The minimum direct gap and electron affinity shown here for 6 films with (110) faces that contain carbon are calculated values. VASP 6.6.1 was used, with HSE06 as the method. The calculations were done on structures that had previously been relaxed with PBE.

| crystal | crystal structure | film | minimum direct gap (eV) | electron affinity (eV) |
|---|---|---|---|---|
| SiCO4(110) | C222_1 | 4.5 Å | 8.46 | 1.654 |
| MgCO3(110) | Pnma | 9.4 Å | 5.87 | 2.086 |
| C(110) | diamond | 11.4 Å, H-capped | 2.75 | 0.927 |
| SiC(110) | zinc blende | 13.9 Å, H-capped | 2.69 | 3.096 |
| HfC(110) | zinc blende | 10.7 Å | 1.05 | 2.770 |
| TiC(110) | zinc blende | 11.7 Å | 0.93 | 3.092 |

- In general, the electron affinity is smaller where the minimum direct gap is larger.
- SiCO4(110) and C(110) go against this. Although the minimum direct gap of SiCO4(110) (8.46 eV) is larger than that of C(110) (2.75 eV), a larger electron affinity is obtained for SiCO4(110): 1.654 eV against 0.927 eV.
- Of all crystals in the table, C(110) has the smallest electron affinity (0.927 eV) and SiC(110) the largest (3.096 eV).